### Calculated band gaps for crystals that contain zirconium

The table lists the band gaps of 16 crystals that contain zirconium, calculated with r2SCAN in the unnamed code. The crystal structures come from an earlier relaxation with r2SCAN+D3(BJ). The mean atomic mass column reflects the formula of each crystal, not a computed value.

```
crystal             mean atomic mass (u)  band gap (eV)
ZrTe2 (Cmce)                       115.5           0.00
ZrHfTe2Se2 (P2/m)                  113.8           0.00
ZrHf3Te3Se3S2 (Cm)                 109.2           0.00
ZrTeSe (P-3m1)                      99.3           0.00
ZrTaSn2Se8 (P2/m)                   95.1           0.00
ZrHf2Te2S4 (C2/m)                   92.4           0.61
ZrHf2WSe3S5 (Pm)                    85.8           0.00
ZrSe2 (CdI2 type)                   83.1           0.60
Zr2Se3S (Cm)                        75.2           0.73
ZrSnSe2S2 (P3m1)                    72.0           0.87
ZrSeS (C2/m)                        67.4           0.91
ZrWS4 (P-3m1)                       67.2           0.00
Zr3Hf2S10 (C2/m)                    63.4           1.21
Zr3SeS5 (R3)                        57.0           1.07
ZrS2 (CdI2 type)                    51.8           1.17
NaZr2HO5 (Cm)                       31.8           3.27
```

For the 5 crystals that contain tellurium, the band gap averages 0.12 eV. The rest average 0.89 eV. In general, where the mean atomic mass is higher, the band gap is smaller. Compare ZrHf2Te2S4 and ZrWS4. The mean atomic mass of ZrHf2Te2S4 is higher, 92.4 u against 67.2 u, yet its band gap of 0.61 eV is larger than the 0.00 eV of ZrWS4.